Crystals that contain arsenic: volume per atom and density

The table lists the volume per atom and density of 12 crystals that contain arsenic, calculated with GFN1-xTB in tblite 0.8.0. The mean atomic mass is not a calculated result but follows from the formula.

| crystal | structure | mean atomic mass (u) | volume per atom (Å³) | density (g/cm³) |
|---|---|---|---|---|
| Al3AsP2 | P3m1 | 36.30 | 21.5 | 2.810 |
| AlAs | Pa-3 | 50.95 | 19.4 | 4.364 |
| Al2Ga2As3N | R3m | 54.02 | 20.1 | 4.460 |
| In8SbAsP6 | Cm | 81.32 | 27.5 | 4.902 |
| Al2Ga2AsP2N | Pm | 43.04 | 19.8 | 3.617 |
| In5AsP3N | Imm2 | 75.60 | 24.7 | 5.079 |
| In2AsP | R3m | 83.88 | 27.2 | 5.114 |
| Al3InAs2P2 | P1 | 50.94 | 22.5 | 3.757 |
| In3As2P | I-4m2 | 87.55 | 27.5 | 5.281 |
| In5As4N | Cm | 88.78 | 24.9 | 5.919 |
| Al5As2P2N | R3m | 36.07 | 19.7 | 3.039 |
| Al3GaIn4As2P6 | Pm | 59.10 | 24.0 | 4.082 |

- Splitting the table gives a mean volume per atom of 25.5 Å³ for the 7 crystals that contain indium and 20.1 Å³ for all others.
- Where the volume per atom is larger, the mean atomic mass is mostly higher too.
- Compare Al3AsP2 and AlAs: the volume per atom is 21.5 Å³ for Al3AsP2 and 19.4 Å³ for AlAs, while the mean atomic mass is 36.30 u and 50.95 u. So the crystal with the larger volume per atom here has the lower mean atomic mass.